**Mean nearest-neighbour distance, Poisson's ratio and transverse speed of sound of crystals that contain aluminium**

The following table gives the mean nearest-neighbour distance, Poisson's ratio and transverse speed of sound of 12 crystals that contain aluminium, as calculated with SevenNet-0 in SevenNet.

```
crystal         structure  mean nearest-neighbour distance (Å)  Poisson's ratio  transverse speed of sound (km/s)
Ba2NbAlO6           Fm-3m                                 2.17           0.2769                              3.61
AlGaCu2O4            Pnnm                                 1.90           0.3423                              3.22
AlInO3               R-3c                                 1.97           0.3440                              3.13
AlGa2P3O12             C2                                 1.59           0.1662                              3.05
K2LiAlF6            Fm-3m                                 2.07           0.2819                              2.93
Al2Cu        antifluorite                                 2.50           0.3657                              2.77
Al5Ni3Cu2            C2/m                                 2.42           0.3629                              2.61
TiAl               P4/mmm                                 2.83           0.3977                              2.54
Al2CoCu            P4/mmm                                 2.50           0.3736                              2.45
TaNb2Al7Co2            Cm                                 2.66           0.3974                              2.37
ZrHf3Al12            Amm2                                 2.82           0.3714                              2.25
AlAuTe2              P3m1                                 2.66           0.4062                              1.18
```

On the whole, the Poisson's ratio increased with the mean nearest-neighbour distance, so that crystals with a larger mean nearest-neighbour distance mostly had a higher Poisson's ratio. A comparison of Ba2NbAlO6 and AlGaCu2O4 gave a contrary result: Ba2NbAlO6 had a larger mean nearest-neighbour distance (2.17 Å, against 1.90 Å for AlGaCu2O4), but its Poisson's ratio was lower (0.2769, against 0.3423).